We calculate the Poisson's ratio, longitudinal speed of sound, Young's modulus and bulk modulus of 17 crystals of space group Cmmm. We use MACE-MPA-0 and run the calculations in MACE 0.3.16. The table below shows the results. Calculations like these leave open whether each crystal can actually be made. A few may exist only on paper.

| crystal | Poisson's ratio | longitudinal speed of sound (km/s) | Young's modulus (GPa) | bulk modulus (GPa) |
|---|---|---|---|---|
| Mg7ZnSe8 | 0.237 | 5.159 | 98.8 | 63 |
| V2ZnAl5 | 0.250 | 6.925 | 176.1 | 117 |
| W2MoO9 | 0.251 | 7.281 | 236.9 | 159 |
| LiZr2InNi | 0.271 | 3.831 | 75.8 | 55 |
| SnPb3Te4 | 0.274 | 2.957 | 51.8 | 38 |
| ZrHf2VN4 | 0.287 | 6.216 | 306.6 | 240 |
| YCoNi4 | 0.292 | 5.546 | 180.2 | 144 |
| Lu2CoRu5B4 | 0.310 | 5.611 | 236.0 | 207 |
| YCo3Ni2 | 0.314 | 5.385 | 158.5 | 142 |
| Fe4Co3Pd | 0.322 | 5.882 | 205.7 | 193 |
| TiNbPd14 | 0.326 | 4.900 | 180.4 | 173 |
| BiAsO4 | 0.326 | 5.793 | 166.4 | 160 |
| VGeO4 | 0.333 | 7.576 | 197.6 | 197 |
| Fe2CoNi | 0.335 | 5.231 | 150.5 | 152 |
| Co2WMo | 0.336 | 5.724 | 273.9 | 279 |
| NbBiO4 | 0.338 | 5.841 | 154.1 | 158 |
| ScNi2Pt3 | 0.346 | 4.416 | 161.6 | 175 |

SnPb3Te4 shows the lowest Young's modulus, 51.8 GPa. ZrHf2VN4 shows the highest, 306.6 GPa. Crystals with a higher bulk modulus mostly have a higher Young's modulus as well. An exception is NbBiO4 against V2ZnAl5: NbBiO4 has the higher bulk modulus of the two (158 GPa against 117 GPa), yet its Young's modulus of 154.1 GPa is lower than that of V2ZnAl5 (176.1 GPa). The 3 crystals that contain vanadium have a mean Young's modulus of 226.8 GPa. The others have a mean of 166.5 GPa.